### Results for the net spin moments per atom of crystals of space group P4/nmm

Calculations with LDA (VWN) in FLEUR MaX-R8.1 gave the net spin moments per atom for 9 crystals of space group P4/nmm, which are tabulated below. The crystal structures had been relaxed with PBEsol before these calculations. The mean atomic mass was not a result of the calculations but followed from the chemical formula.

```json
[
  {"crystal": "CoNiPt4", "net moment per atom (μB)": 0.6, "mean atomic mass (u)": 149.66},
  {"crystal": "CaMnBi2", "net moment per atom (μB)": 0.0, "mean atomic mass (u)": 128.24},
  {"crystal": "CsMnSb", "net moment per atom (μB)": 0.0, "mean atomic mass (u)": 103.20},
  {"crystal": "SmRuSi", "net moment per atom (μB)": 2.0, "mean atomic mass (u)": 93.17},
  {"crystal": "ErS2", "net moment per atom (μB)": 0.9, "mean atomic mass (u)": 77.13},
  {"crystal": "CeCoSi", "net moment per atom (μB)": 0.0, "mean atomic mass (u)": 75.71},
  {"crystal": "TiVCo4Sn2", "net moment per atom (μB)": 0.5, "mean atomic mass (u)": 71.50},
  {"crystal": "CeMnAsO", "net moment per atom (μB)": 0.5, "mean atomic mass (u)": 71.49},
  {"crystal": "CoNi", "net moment per atom (μB)": 1.1, "mean atomic mass (u)": 58.81}
]
```

The values gave no indication of a clear link between the net spin moment per atom and the mean atomic mass.